**Table of bulk modulus and longitudinal speed of sound across crystals of space group C2/m**

Using PET-MAD-S 1.6 in UPET 0.3.1, we computed the bulk modulus and longitudinal speed of sound of 11 crystals of space group C2/m. The table summarizes what came out.

\begin{tabular}{lrr}
\hline
crystal & bulk modulus (GPa) & longitudinal speed of sound (km/s) \\
\hline
K4AgAuSb2 & 16.75 & 2.43 \\
Cs2LiGaH4F2 & 20.91 & 3.11 \\
Zn3Sb2S2Cl8 & 24.94 & 3.47 \\
AlGaTe3 & 47.58 & 3.74 \\
BaSrGa8 & 49.56 & 3.84 \\
CdPd2Pt & 159.33 & 4.03 \\
HfTiMo2S8 & 51.68 & 4.57 \\
Sr3PbF8 & 74.37 & 4.76 \\
Ta3NbC2 & 241.29 & 5.37 \\
Hf6C5 & 182.85 & 5.50 \\
Sc4GaN5 & 203.40 & 9.01 \\
\hline
\end{tabular}

Sorting by bulk modulus and by longitudinal speed of sound gives broadly similar orders, since crystals with a higher bulk modulus tend to have a higher longitudinal speed of sound. A counterexample: CdPd2Pt (bulk modulus 159.33 GPa, longitudinal speed of sound 4.03 km/s) and HfTiMo2S8 (bulk modulus 51.68 GPa, longitudinal speed of sound 4.57 km/s). The bulk modulus of CdPd2Pt is higher, yet its longitudinal speed of sound is lower. The highest longitudinal speed of sound in the table belongs to Sc4GaN5, and the lowest longitudinal speed of sound belongs to K4AgAuSb2.